# Crystals of four elements and their calculated minimum direct gap and effective hole mass

CP2K 2026.2 calculations at the optB88-vdW level were carried out for 11 crystals of four elements, and the resulting minimum direct gap and effective hole mass are tabulated below. The crystal structures were relaxed beforehand with PBE.

```
crystal,structure,minimum direct gap (eV),hole mass (mₑ)
Al4In3As2P5,Cm,1.08,0.4
Al2GaInO6,R3,2.92,1.8
NaScHf2O6,I-42m,3.16,1.3
LuAlCdC2,P-4m2,1.26,0.6
Al2GaB2N5,R3m,3.50,0.7
KLiTe2H2,Pm,2.19,0.8
Al3Ga3As5N,Pmm2,0.53,0.1
AlGaB2N4,P3m1,3.71,0.8
LuMgAlC2,P-4m2,1.21,0.7
LuAlHgC2,P-4m2,0.89,0.7
GaInBN3,P3m1,0.77,0.4
```

- The effective hole mass is mostly larger where the minimum direct gap is larger.
- Against this trend, the effective hole mass of Al2GaB2N5 (0.7 mₑ) is smaller than that of KLiTe2H2 (0.8 mₑ), even though the minimum direct gap of Al2GaB2N5 (3.50 eV) is larger than that of KLiTe2H2 (2.19 eV).
- The tendency is likewise not followed by AlGaB2N4 and Al2GaInO6. The larger minimum direct gap is found for AlGaB2N4 (3.71 eV, compared with 2.92 eV for Al2GaInO6), while the effective hole mass of AlGaB2N4, 0.8 mₑ, is smaller than that of Al2GaInO6, 1.8 mₑ.
- Of all entries, the effective hole mass is largest for Al2GaInO6 (1.8 mₑ) and smallest for Al3Ga3As5N (0.1 mₑ).